Computed ionisation energy and minimum direct gap for films with (100) faces

For 8 films with (100) faces we calculated the ionisation energy and minimum direct gap with HSE06@PBE, using GPAW. The results are collected in the table below. The structures were not relaxed in this step but had already been optimised with PBEsol.

| crystal | crystal structure | film | ionisation energy (eV) | minimum direct gap (eV) |
|---|---|---|---|---|
| AlGaInAs3(100) | – | 8 Å, As at the surface | 5.36 | 1.779 |
| MgZnHgTe3(100) | Imm2 | 6.7 Å | 5.58 | 2.026 |
| Na2CdSnTe4(100) | I-42m | 4.1 Å | 5.95 | 2.220 |
| Ga2AsP(100) | Pmn2_1 | 3.9 Å | 5.81 | 2.452 |
| Cd2HgF6(100) | Immm | 7.7 Å | 8.95 | 4.129 |
| SiO2(100) | Pna2_1 | 10.2 Å | 8.24 | 4.246 |
| HfO2(100) | – | 9 Å, Hf at the surface | 6.24 | 4.953 |
| Ta2O5(100) | Pmmn | 7.7 Å | 7.65 | 5.195 |

Of the crystals considered, Cd2HgF6(100) has the highest ionisation energy, at 8.95 eV, whereas AlGaInAs3(100), at 5.36 eV, has the lowest. Crystals with a higher ionisation energy generally have a larger minimum direct gap as well. Cd2HgF6(100) and HfO2(100) depart from this pattern: with 8.95 eV against 6.24 eV, Cd2HgF6(100) has the higher ionisation energy, yet its minimum direct gap of 4.129 eV is smaller than the 4.953 eV found for HfO2(100).